## Formation energy and net spin moment per atom for crystals of four elements

The table below lists the formation energy and net spin moment per atom of 10 crystals of four elements, calculated with PBE+U in VASP.

| crystal | formation energy (eV/atom) | net moment per atom (μB) |
|---|---|---|
| CsHfMnF7 (Cmcm) | −3.65 | 0.50 |
| Na2Gd2Ti3O10 (I4/mmm) | −3.34 | 0.82 |
| EuTiGe3O9 (P-6c2) | −2.60 | 0.50 |
| SrLaMn3O7 (P2_1) | −2.56 | 0.33 |
| KTl2FeF6 (Fm-3m) | −2.53 | 0.50 |
| VCdCuF6 (P-31c) | −2.49 | 0.22 |
| LiNbNiO4 (P4_322) | −2.41 | 0.29 |
| K2V2FeO7 (P-42_1m) | −2.31 | 0.33 |
| Ba4Co6SeO16 (Fmm2) | −1.94 | 0.00 |
| NaLi2FeO3 (P4_2/mnm) | −1.79 | 0.00 |

Where the net spin moment per atom is larger, the formation energy is in most cases lower. This does not hold for K2V2FeO7 and VCdCuF6. The net spin moment per atom of K2V2FeO7 is larger (0.33 μB against 0.22 μB), while its formation energy is higher (−2.31 eV/atom against −2.49 eV/atom).